# Densities of states near the Fermi level across crystals of four elements

For 11 crystals of four elements we calculated the densities of states near the Fermi level with PBE in ABINIT 10.8.3, and the results are gathered in the table below. These calculations start from structures that had already been relaxed with PBEsol. The mean atomic mass is not a result of the calculations but follows directly from the chemical formula.

```
crystal     structure  mean atomic mass (u)  DOS within 0.2 eV of the Fermi level (states/eV per atom)
Ti2AlCo2Ir       Amm2                    72                                                       0.73
CaHfAu2Sn4     P4/mmm                   136                                                       0.48
AlGaSbN          P3m1                    58                                                       0.37
Co2Ni2SiGe       P3m1                    56                                                       0.75
Sr2InTlHg4       R-3m                   162                                                       0.48
SrYPt4C4         F222                   100                                                       0.45
Cr2WMoN4         Pmm2                    55                                                       0.55
TiAlMoC         P-6m2                    46                                                       0.51
Zr2Ti2VN5        R-3m                    40                                                       0.47
Ti4AlGaC2       P-6m2                    39                                                       0.34
ScTaV2Re2        Imm2                   117                                                       0.45
```

Looking at the density of states near the Fermi level, the values span from 0.34 states/eV per atom for Ti4AlGaC2 to 0.75 states/eV per atom for Co2Ni2SiGe. No clear trend links the density of states near the Fermi level to the mean atomic mass in the data shown here.